The table lists maximum zone-centre phonon frequency without LO shift, minimum optical phonon frequency and shear modulus for 12 crystals of three elements, calculated with HISS in the unnamed plane-wave code.

```
crystal            max. phonon at Γ, no LO shift (cm⁻¹)  min. optical phonon at Γ (cm⁻¹)  shear modulus (GPa)
HfCdN2 (P3m1)                                       701                            70.89                75.39
LaCuO2 (P6_3/mmc)                                   724                            33.39                30.74
Mg2Sc6O (Fm-3m)                                     334                            50.35                46.20
Y2C3N6 (C2/m)                                      2172                           113.33                50.24
Mg2Sc6N (Fm-3m)                                     388                            61.91                49.74
Al2CuIr (Heusler)                                   323                           121.57                61.93
Ti2VC3 (Immm)                                       744                           233.44               236.87
HfTi2C3 (Immm)                                      719                           211.44               211.37
BaMgGa3 (I-4m2)                                     232                            85.46                37.90
CsBaBr3 (Pnma)                                      147                            16.47                 6.17
ZnCd3Te4 (P3m1)                                     185                            27.19                17.31
BaMgSi3 (I-4m2)                                     341                           119.24                12.82
```

Crystals with a higher shear modulus mostly have a higher minimum optical phonon frequency as well. An exception: Mg2Sc6O has a higher shear modulus than BaMgSi3 (46.20 GPa, 12.82 GPa), while its minimum optical phonon frequency of 50.35 cm⁻¹ is lower than the 119.24 cm⁻¹ of BaMgSi3. Averaged over the 3 crystals that contain carbon, shear modulus is 166.16 GPa. Over the remaining crystals it is 37.58 GPa. Of all entries, Ti2VC3 shows the highest shear modulus (236.87 GPa) and CsBaBr3 the lowest (6.17 GPa).